We calculated the lattice parameter a and elastic constant C11 of 6 crystals with the zinc-blende structure that contain germanium with PET-OMAD-S. The calculations used UPET 0.3.1. The table gives the results.

```
crystal  a (Å)  C11 (GPa)
GeC       4.56        311
SiGe      5.54        121
PtGe      5.54        119
TaGe      5.77        113
GeSn      6.11         72
GePb      6.32         46
```

Elastic constant C11 and lattice parameter a mostly run in opposite directions. A higher elastic constant C11 usually comes with a smaller lattice parameter a. The highest elastic constant C11 in the table belongs to GeC (311 GPa). The lowest elastic constant C11 belongs to GePb (46 GPa).